**Tellurium vacancies in crystals that contain sulfur: gap between filled and empty levels and defect formation energy**

The gap between filled and empty levels and defect formation energy of 6 tellurium vacancies in crystals that contain sulfur are collected here. Each value is the result of a calculation with rVV10 in VASP 6.6.1.

| crystal | crystal structure | defect | gap between filled and empty levels (eV) | defect formation energy (eV) |
|---|---|---|---|---|
| Ge4SnTe4S | R3m | Te vacancy (site 2 of 4), cell of 29 atoms | 0.0 | 2.34 |
| Mo2Te2SeS | Cm | Te vacancy (site 1 of 4), cell of 23 atoms | 0.1 | 2.35 |
| Mo2Te3S | P3m1 | Te vacancy (site 1 of 3), cell of 23 atoms | 0.1 | 2.18 |
| W4Te5S3 | P3m1 | Te vacancy (site 3 of 5), cell of 47 atoms | 0.2 | 1.64 |
| Bi2Sb2Te5S | Cm | Te vacancy (site 1 of 5), cell of 29 atoms | 0.2 | 1.38 |
| Ge4Te2SeS | Pm | Te vacancy (site 1 of 2), cell of 31 atoms | 0.4 | 1.74 |

As a rule here, the defect formation energy is lower in crystals whose gap between filled and empty levels is larger. Not every crystal fits. The Te vacancy in Ge4Te2SeS has the larger gap between filled and empty levels (0.4 eV, against 0.2 eV for the Te vacancy in Bi2Sb2Te5S) but the higher defect formation energy (1.74 eV, against 1.38 eV). The gap between filled and empty levels ranges from 0.0 eV for the Te vacancy in Ge4SnTe4S to 0.4 eV for the Te vacancy in Ge4Te2SeS. Defect energies are for neutral defects, with atoms exchanged with the pure elements.